## Calculated bulk modulus, volume per atom and density of crystals that contain niobium

The table lists bulk modulus, volume per atom and density for 16 crystals that contain niobium, calculated with SevenNet-l3i5 in SevenNet.

| crystal | structure | bulk modulus (GPa) | volume per atom (Å³) | density (g/cm³) |
|---|---|---|---|---|
| Hf2Nb2CrC5 | R3m | 255.68 | 11.319 | 9.6 |
| TiNbO4 | Pmn2_1 | 205.03 | 11.483 | 4.9 |
| HfTa3NbC5 | I4mm | 296.76 | 11.552 | 12.6 |
| Nb2Co9Mo | R3m | 221.46 | 11.941 | 9.4 |
| Zr4Nb2CN5 | Pm | 245.65 | 11.980 | 7.3 |
| TaNbAl2O8 | Cm | 176.36 | 12.167 | 5.2 |
| Li2TaNbO6 | Pmm2 | 116.70 | 12.937 | 4.9 |
| Ba3TiNb2O9 | P-3m1 | 154.28 | 13.957 | 6.3 |
| TaNb5Fe7 | R3m | 191.75 | 14.220 | 9.3 |
| TiNbSi4 | F222 | 160.21 | 14.497 | 4.8 |
| NbBiO4 | Cmmm | 141.41 | 14.588 | 6.9 |
| HfNbAlC | P3m1 | 148.62 | 15.750 | 8.2 |
| Sc2TaNbRu4 | P4/nmm | 196.58 | 16.210 | 9.8 |
| Nb5P6 | P6_3/mcm | 106.55 | 16.621 | 5.9 |
| NbGe2 | I4/mmm | 133.27 | 16.693 | 7.9 |
| Sr4NbBiO8 | C2/m | 86.15 | 16.816 | 5.5 |

Sorting by volume per atom roughly reverses the order by bulk modulus: the larger the volume per atom, the lower the bulk modulus, on the whole. Exceptions exist, among them Sc2TaNbRu4 and Li2TaNbO6. The volume per atom of Sc2TaNbRu4 is larger (16.210 Å³ versus 12.937 Å³), while its bulk modulus is higher (196.58 GPa versus 116.70 GPa). Compare TiNbO4 and HfTa3NbC5. Their volumes per atom nearly match at 11.483 Å³ and 11.552 Å³, while their bulk moduli stand clearly apart at 205.03 GPa and 296.76 GPa.